Table of density of states near the Fermi level and surface energy for a set of films that contain carbon

The following table gives calculated values for 6 films that contain carbon. The density of states near the Fermi level and surface energy were computed with PBEsol, and all runs were performed with CP2K.

```
crystal        crystal structure    film  DOS within 0.2 eV of the Fermi level (states/eV per atom)  surface energy (J/m²)
HfWC(11-20)                 P3m1   4.6 Å                                                       0.57                    3.2
ZrWC2(11-20)               P-6m2   9.3 Å                                                       0.53                    3.6
LuNi2B2C(100)             I4/mmm   6.9 Å                                                       0.51                    2.6
TiTaC2(10-10)               R-3m   3.6 Å                                                       0.37                    3.3
HfTaC2(110)               P4/mmm  11.3 Å                                                       0.31                    1.9
Hf3C2N(110)               I4/mmm   4.6 Å                                                       0.25                    2.1
```

Crystals with a higher density of states near the Fermi level tend to have a higher surface energy as well, although the relation is not strict. The comparison of HfWC(11-20) with ZrWC2(11-20) runs against this tendency. Although the density of states near the Fermi level of HfWC(11-20) is higher, at 0.57 states/eV per atom compared with 0.53 states/eV per atom, its surface energy of 3.2 J/m² is lower than the 3.6 J/m² of ZrWC2(11-20). Among all entries, the density of states near the Fermi level is highest for HfWC(11-20), with 0.57 states/eV per atom, and lowest for Hf3C2N(110), with 0.25 states/eV per atom.